# Crystals of space group I-4m2 that contain sulfur: minimum direct gap, elastic constant C33, lattice parameter a and minimum optical phonon frequency

Below are minimum direct gap, elastic constant C33, lattice parameter a and minimum optical phonon frequency for 8 crystals of space group I-4m2 that contain sulfur, as obtained from calculations with PBE in VASP 6.6.1.

| crystal | minimum direct gap (eV) | C33 (GPa) | a (Å) | min. optical phonon at Γ (cm⁻¹) |
|---|---|---|---|---|
| Zn5TeS4 | 1.08 | 86.5 | 3.9674 | 49 |
| Mg3Se2S | 2.69 | 60.5 | 4.1695 | 73 |
| Mg3Te2S | 2.03 | 45.6 | 4.4301 | 50 |
| Mg5Se3S2 | 2.71 | 61.5 | 4.1548 | 57 |
| MgCd4TeS4 | 0.69 | 58.2 | 4.2818 | 28 |
| Cd5Te2SeS2 | 0.40 | 53.0 | 4.4415 | 28 |
| Mg5Te2SeS2 | 1.92 | 49.6 | 4.3227 | 41 |
| Zn5Te2SeS2 | 0.91 | 74.7 | 4.1162 | 40 |

The highest elastic constant C33 in the table belongs to Zn5TeS4 (86.5 GPa), the lowest to Mg3Te2S (45.6 GPa). The data show a tendency for elastic constant C33 to decrease as lattice parameter a increases: entries with a larger lattice parameter a mostly have a lower elastic constant C33. The tendency does not hold for Cd5Te2SeS2 compared with Mg3Te2S. With lattice parameter a values of 4.4415 Å and 4.4301 Å, their elastic constants C33 are 53.0 GPa and 45.6 GPa, so the elastic constant C33 of Cd5Te2SeS2 is higher. Mean elastic constant C33: 55.1 GPa for the 5 crystals that contain magnesium, 71.4 GPa for the remaining ones.